The table lists the band gaps of 12 crystals that contain barium, calculated with B3LYP in VASP 6.6.1. Crystal structures were taken from earlier PBE relaxations. The listed mean atomic mass derives from composition alone, not from the calculations.

<table>
<tr><th>crystal</th><th>structure</th><th>band gap (eV)</th><th>mean atomic mass (u)</th></tr>
<tr><td>Ba4Br6O</td><td>P6_3mc</td><td>5.83</td><td>95</td></tr>
<tr><td>BaZr2SnO6</td><td>P4/mmm</td><td>4.62</td><td>53</td></tr>
<tr><td>Ba2ZrTiO6</td><td>Amm2</td><td>4.60</td><td>51</td></tr>
<tr><td>BaTiO3</td><td>R3m</td><td>4.35</td><td>47</td></tr>
<tr><td>Ba2HfTiO6</td><td>Fm-3m</td><td>4.15</td><td>60</td></tr>
<tr><td>Ba2HfTiO6</td><td>P4/mmm</td><td>4.03</td><td>60</td></tr>
<tr><td>BaTiO3</td><td>P4mm</td><td>3.52</td><td>47</td></tr>
<tr><td>BaSrAu4O8</td><td>I-4</td><td>3.30</td><td>81</td></tr>
<tr><td>BaTi2SnO6</td><td>P4mm</td><td>2.74</td><td>45</td></tr>
<tr><td>BaZrAg2Te4</td><td>Cmm2</td><td>2.39</td><td>119</td></tr>
<tr><td>Ba2TiPbO6</td><td>P4/mmm</td><td>2.08</td><td>63</td></tr>
<tr><td>Ba3WS6</td><td>Fm-3m</td><td>1.12</td><td>79</td></tr>
</table>

The largest band gap in the table belongs to Ba4Br6O (5.83 eV), the smallest band gap to Ba3WS6 (1.12 eV). The table shows no clear relation between mean atomic mass and band gap.